# Computed change in volume per atom and distance to the site's neighbours across point defects in crystals that contain oxygen

We report the change in volume per atom and distance to the site's neighbours of 6 point defects in crystals that contain oxygen, calculated at the r2SCAN level with GPAW.

| crystal | crystal structure | defect | change in volume (%) | mean distance to neighbours (Å) |
|---|---|---|---|---|
| CaHClO | P6_3mc | 25% P | 11.8 | 1.4115 |
| Y3TiO6 | P-62m | 16.7% P | 10.9 | 2.2684 |
| TiNbSbO6 | P-1 | 8.33% N | 1.7 | 2.0861 |
| YBiO4 | I4_1/amd | Pb-doped, cell of 24 atoms | 0.2 | 2.3846 |
| Cu2O | Pn-3m | 25% N | -1.0 | 1.8147 |
| TiNbO4 | Imm2 | 25% N | -1.5 | 1.9662 |

In this set, the distance to the site's neighbours spans 1.4115 Å (CaHClO with 25% P) to 2.3846 Å (Pb-doped YBiO4). The change in volume per atom does not follow the distance to the site's neighbours in any obvious way here.